**Poisson's ratio, bulk modulus and density across crystals of space group Pmm2**

The Poisson's ratio, bulk modulus and density in this table came from SevenNet-l3i5 calculations run in SevenNet 0.13.0, one for each of the 14 crystals of space group Pmm2.

| crystal | Poisson's ratio | bulk modulus (GPa) | density (g/cm³) |
|---|---|---|---|
| Ba5SrGaBiO2 | 0.315 | 30.03 | 5.42 |
| CdAg2Pb | 0.452 | 52.81 | 9.86 |
| ZnBe2CdTeSe3 | 0.311 | 54.22 | 5.01 |
| Zn2Be2TeSe3 | 0.293 | 59.52 | 4.85 |
| Mg3Mn2Cd3O8 | 0.320 | 137.44 | 5.79 |
| BaCaHf2O6 | 0.278 | 144.53 | 7.26 |
| MnCoNi3Pd3 | 0.309 | 158.02 | 9.77 |
| Ti2VWSi4 | 0.338 | 168.79 | 6.31 |
| Co6Si5Ge | 0.341 | 173.18 | 6.90 |
| Co6NiPd | 0.325 | 186.65 | 9.35 |
| Ti2NbCo8W | 0.347 | 206.09 | 9.49 |
| IrRu11 | 0.373 | 317.91 | 12.90 |
| VMoN2 | 0.328 | 342.37 | 7.66 |
| VWN2 | 0.377 | 366.03 | 11.28 |

Crystals whose Poisson's ratio was higher usually had a density that was higher as well, with some exceptions. Take Ti2VWSi4 and MnCoNi3Pd3. Ti2VWSi4 had a higher Poisson's ratio (0.338 vs. 0.309) but a lower density (6.31 g/cm³ vs. 9.77 g/cm³), which went against the trend. Another case like that was Ba5SrGaBiO2 versus BaCaHf2O6. The Poisson's ratio of Ba5SrGaBiO2 came out at 0.315 and that of BaCaHf2O6 at 0.278, so Ba5SrGaBiO2 was ahead there, but the density of Ba5SrGaBiO2 was lower at 5.42 g/cm³, compared with 7.26 g/cm³ for BaCaHf2O6. Averaged over the 3 crystals that contain oxygen, the Poisson's ratio came to 0.304, and over the rest to 0.345. ZnBe2CdTeSe3 had a Poisson's ratio of 0.311 and MnCoNi3Pd3 one of 0.309, nearly equal, yet the density of ZnBe2CdTeSe3 was 5.01 g/cm³ and that of MnCoNi3Pd3 was 9.77 g/cm³.